### Crystals of three elements compared by bulk modulus and formation energy

For 15 crystals of three elements, the bulk modulus and formation energy were computed with MACE-MPA-0, using MACE 0.3.16. The results are given in the table.

```
crystal	structure	bulk modulus (GPa)	formation energy (eV/atom)
GaCo4Ru3	P4/mmm	214.5	0.062
MnFeTe2	P-3m1	44.6	-0.022
LiTi2Ag	P4mm	58.1	-0.038
Mn2Fe2N	Pmma	155.4	-0.135
Ni2CuSn	Heusler	152.6	-0.140
Ti7Al4Ag3	P4mm	127.5	-0.215
In4AuPt	R-3m	65.3	-0.377
GaRu2P	P2_1	166.0	-0.414
LaGa5Co	P4/mmm	73.8	-0.449
Co4IrSi10	C2/m	178.2	-0.485
TiZnN2	I-42d	150.1	-0.895
Mg3TeSe2	Cmc2_1	42.5	-1.140
Hf3TiN2	Amm2	209.9	-1.288
Y3GaO	Pm-3m	80.3	-1.476
Mg4Zn3O7	C2/m	160.8	-2.239
```

The bulk modulus and the formation energy do not appear to be related in any clear way for these crystals. The formation energy is highest for GaCo4Ru3 (0.062 eV/atom) and lowest for Mg4Zn3O7 (−2.239 eV/atom).